### Calculated values for crystals of space group P4/mmm: elastic constant C44 and Young's modulus

For 9 crystals of space group P4/mmm, the elastic constant C44 and Young's modulus were computed with VASP using PBE. The values are collected in the table below.

| crystal | C44 (GPa) | Young's modulus (GPa) |
|---|---|---|
| Sc3GaN4 | 153 | 338.62 |
| KNaTa2O6 | 83 | 286.24 |
| SrGe2PbO6 | 135 | 264.78 |
| Ba2ZrNbO6 | 80 | 226.61 |
| TiAl6W | 99 | 223.47 |
| Mg2ZrTiO6 | 53 | 193.84 |
| Al2CuIr | 108 | 188.67 |
| CaZrSO2 | 34 | 156.40 |
| Ni2HgSi | 38 | 113.26 |

Where the Young's modulus is higher, the elastic constant C44 is usually higher too. A comparison of Ba2ZrNbO6 with Al2CuIr runs the other way. With 226.61 GPa against 188.67 GPa, the Young's modulus of Ba2ZrNbO6 is higher, while its elastic constant C44, 80 GPa against 108 GPa, is lower. Of the crystals listed, 3 contain zirconium. Their mean elastic constant C44 is 56 GPa, against 103 GPa for the remainder.